Density and mean nearest-neighbour distance of crystals of space group P4/mmm

Calculated density and mean nearest-neighbour distance for 10 crystals of space group P4/mmm. Method SevenNet-l3i5, program SevenNet 0.13.0. The mean atomic mass column comes from the formula, not from the calculations.

| crystal | mean atomic mass (u) | density (g/cm³) | mean nearest-neighbour distance (Å) |
|---|---|---|---|
| CaRuSO2 | 41.0 | 4.552 | 2.21 |
| GeSnPb4 | 170.0 | 8.475 | 3.13 |
| NaInSe | 72.3 | 3.625 | 2.86 |
| BaSrSeO | 80.0 | 4.786 | 2.97 |
| TiCd2SiO6 | 39.7 | 6.237 | 1.98 |
| Ti2GePbO6 | 47.2 | 6.458 | 2.11 |
| Sr2SbCl | 83.1 | 3.973 | 3.04 |
| Sr2NbRuO6 | 46.5 | 5.862 | 2.15 |
| La2ZnSnO6 | 55.8 | 6.973 | 2.15 |
| NbTeF2 | 64.6 | 4.597 | 2.24 |

Of all entries, GeSnPb4 has the largest mean nearest-neighbour distance and TiCd2SiO6 the smallest (3.13 Å and 1.98 Å). In most rows a higher mean atomic mass goes with a larger mean nearest-neighbour distance. Exception: Ti2GePbO6 has the higher mean atomic mass (47.2 u vs 41.0 u for CaRuSO2), but its mean nearest-neighbour distance is smaller (2.11 Å vs 2.21 Å).